## Data set on crystals that contain oxygen, with band gaps

The values below were calculated, not measured. They cover band gaps for 11 crystals that contain oxygen and were obtained with PBE+D3 in VASP 6.6.1. Before these calculations, the structures had been relaxed with PBE+D3(BJ). The mean atomic mass came from the formula, not from the calculations.

```
crystal    structure  mean atomic mass (u)  band gap (eV)
HgBiO2          R-3m                   110            0.0
SnO           P4/nmm                    67            0.0
HgBiO2      P6_3/mmc                   110            0.0
K2SiPbO4        Pmmm                    47            0.0
Zn3Pb5O8        P4mm                    85            0.4
ZnCd2SnO4       Pmm2                    59            0.9
GeO2          rutile                    35            1.4
Sb2O3         P2_1/c                    58            2.5
GeO2            I4/m                    35            2.7
SbAsO3        P2_1/c                    49            3.2
As2O3         P2_1/c                    40            3.7
```

A tendency showed between mean atomic mass and band gap: as one rose, the other mostly fell. ZnCd2SnO4 and K2SiPbO4 did not fit the tendency. ZnCd2SnO4 had the higher mean atomic mass, 59 u against 47 u, and still the larger band gap, 0.9 eV against 0.0 eV.